### Band gap and effective electron mass in a set of crystals of space group P-3m1

For 10 crystals of space group P-3m1 the calculated band gap and effective electron mass are given below. The calculations used rev-vdW-DF2 and were run in VASP 6.6.1. Unlike the other columns, the mean atomic mass is taken from the formula rather than calculated.

| crystal | mean atomic mass (u) | band gap (eV) | electron mass (mₑ) |
|---|---|---|---|
| TiN2O6F2 | 19.08 | 1.241 | 0.93 |
| Ga2Ge2O5 | 40.52 | 0.714 | 0.98 |
| Ga2Cd2O5 | 49.36 | 0.704 | 0.19 |
| GeSnS4 | 53.26 | 0.546 | 0.39 |
| ZrSn3Se4S4 | 74.29 | 0.502 | 0.43 |
| Sc2GeSb2Se7 | 79.90 | 0.412 | 0.29 |
| Ca2Bi2Se5 | 99.22 | 0.761 | 0.20 |
| Sr2Bi2Se5 | 109.78 | 0.583 | 0.19 |
| Ba2Bi2Se5 | 120.83 | 0.449 | 0.22 |
| SnBi4Te7 | 153.99 | 0.306 | 0.11 |

In most pairs of crystals, the one with the higher mean atomic mass has the smaller effective electron mass. Compare Sc2GeSb2Se7 and Ga2Cd2O5: mean atomic mass 79.90 u and 49.36 u, effective electron mass 0.29 mₑ and 0.19 mₑ. Here the crystal with the higher mean atomic mass has the larger effective electron mass, against the trend.